Table of distance to the site's neighbours and density of states near the Fermi level for germanium-doped crystals that contain silicon

All entries in the table come from r2SCAN calculations in the unnamed plane-wave code and give the distance to the site's neighbours and density of states near the Fermi level of 13 germanium-doped crystals that contain silicon.

```
crystal     crystal structure                      defect  mean distance to neighbours (Å)  DOS within 0.4 eV of the Fermi level (states/eV per atom)
Si5C                    I-4m2  Ge-doped, cell of 54 atoms                           2.3165                                                      0.058
Mg2Pd3Si                 R-3m  Ge-doped, cell of 24 atoms                           2.5093                                                      0.243
ZrTi3Si8                 Amm2  Ge-doped, cell of 36 atoms                           2.6360                                                      0.269
ZrTi2NbSi8                 Cm  Ge-doped, cell of 48 atoms                           2.5607                                                      0.321
HfTi3Si8                 C222  Ge-doped, cell of 36 atoms                           2.7173                                                      0.340
TiSi2                    Fddd  Ge-doped, cell of 36 atoms                           2.6923                                                      0.348
TiTaSi4                  Amm2  Ge-doped, cell of 30 atoms                           2.6519                                                      0.393
Sc2AlSi2               P4/mbm  Ge-doped, cell of 30 atoms                           2.6592                                                      0.397
CoNi3MoSi7                R3m  Ge-doped, cell of 36 atoms                           2.3832                                                      0.406
Hf5Si3               P6_3/mcm  Ge-doped, cell of 48 atoms                           2.9041                                                      0.449
La2FeCoSi2              P-4m2  Ge-doped, cell of 24 atoms                           2.3893                                                      0.515
AlSi2O6                  C222  Ge-doped, cell of 36 atoms                           1.7253                                                      0.553
Co3Si                P6_3/mmc  Ge-doped, cell of 24 atoms                           2.4584                                                      1.081
```

Knowing the density of states near the Fermi level of a crystal here says little about its distance to the site's neighbours. Grouping the crystals by whether they contain cobalt gives a mean density of states near the Fermi level of 0.667 states/eV per atom for the 3 that do and 0.337 states/eV per atom for the others.